### Calculated Sommerfeld coefficient, quasiparticle mass enhancement and maximum instantaneous d-shell moment for a set of crystals of two elements

The table below lists the Sommerfeld coefficient, quasiparticle mass enhancement and maximum instantaneous d-shell moment of 11 crystals of two elements, calculated with PBEsol+DMFT in w2dynamics. The structures were not relaxed with the method used for these calculations. They come from an earlier relaxation with r2SCAN+rVV10. The DMFT results are for the paramagnetic state at 600 K. Keep in mind that the mean atomic mass is taken from the formula and is not an output of the calculations.

```
crystal,structure,Sommerfeld coefficient γ (mJ/(K²·mol of atoms)),mass enhancement,mean atomic mass (u),max. instantaneous moment of a d shell (μB)
VTe2,P6_3mc,5.75,2.02,102,2.15
VTe2,CdI2 type,6.26,2.10,102,2.18
VTe2,P6_3/mmc,7.07,1.83,102,2.02
TiTe2,P6_3mc,1.55,1.16,101,1.54
NiSe2,Pbca,2.38,1.43,72,1.08
NiSe2,Pa-3,2.41,1.43,72,1.08
VSe2,P6_3/mmc,5.07,1.64,70,1.87
MoS2,R-3m,1.07,1.08,53,1.76
VS2,P6_3/mmc,4.00,1.50,38,1.80
NiO2,fluorite,2.68,1.56,30,1.55
NiO2,I4_1/amd,0.40,1.20,30,1.26
```

The largest Sommerfeld coefficient in the table, 7.07 mJ/(K²·mol of atoms), is found for VTe2 (P6_3/mmc). At the other end, NiO2 (I4_1/amd) has the smallest Sommerfeld coefficient, 0.40 mJ/(K²·mol of atoms). In this set, a larger quasiparticle mass enhancement generally comes with a larger Sommerfeld coefficient, although the relation is not strict. VTe2 (P6_3mc) goes against the trend when set beside VTe2 (P6_3/mmc). Its quasiparticle mass enhancement is larger, 2.02 against 1.83, while its Sommerfeld coefficient is smaller, 5.75 mJ/(K²·mol of atoms) against 7.07 mJ/(K²·mol of atoms). The Sommerfeld coefficient grows steadily as we move down the group in VS2 4.00 mJ/(K²·mol of atoms), VSe2 5.07 mJ/(K²·mol of atoms), VTe2 (P6_3/mmc) 7.07 mJ/(K²·mol of atoms). If we split the table into crystals that contain vanadium and those that do not, the 5 in the first group have a mean Sommerfeld coefficient of 5.63 mJ/(K²·mol of atoms) and the rest a mean of 1.75 mJ/(K²·mol of atoms).